## Table of surface energy and mean nearest-neighbour distance: films with (11-20) faces

I ran MACE-MPA-0 calculations in MACE 0.3.16 for 12 films with (11-20) faces and collected their surface energy and mean nearest-neighbour distance in the table below.

```
crystal           crystal structure    film  surface energy (J/m²)  mean nearest-neighbour distance (Å)
Ga3In2As5(11-20)                R3m   8.3 Å                   0.46                               2.5085
TaNbN(11-20)                   P3m1   4.7 Å                   2.38                               2.0485
AlGaAsN(11-20)                  R3m   7.1 Å                   0.31                               2.0273
Mg3P2(11-20)                  P-3m1  12.4 Å                   0.79                               2.5633
AlGaB2N4(11-20)                P3m1   7.2 Å                   0.51                               1.6047
EuGe2(11-20)                 P6/mmm   4.4 Å                   0.66                               2.8254
YAl3N4(11-20)                  P3m1   4.9 Å                   1.31                               1.8968
CuIr(11-20)                 WC type   4.0 Å                   2.13                               2.5095
Y2O3(11-20)                   P-3m1   9.2 Å                   1.37                               2.2223
HfVN2(11-20)                  P-6m2   5.9 Å                   1.82                               2.0172
La2LuYO6(11-20)                P3m1   3.8 Å                   0.98                               2.1814
AlBN2(11-20)                    R3m   4.3 Å                   1.27                               1.5668
```

I get the largest mean nearest-neighbour distance for EuGe2(11-20), at 2.8254 Å, and the smallest mean nearest-neighbour distance for AlBN2(11-20), at 1.5668 Å. There is no clear tendency linking mean nearest-neighbour distance and surface energy among these entries. Ga3In2As5(11-20) and CuIr(11-20) have nearly the same mean nearest-neighbour distance (2.5085 Å and 2.5095 Å) but clearly different surface energies: 0.46 J/m² and 2.13 J/m².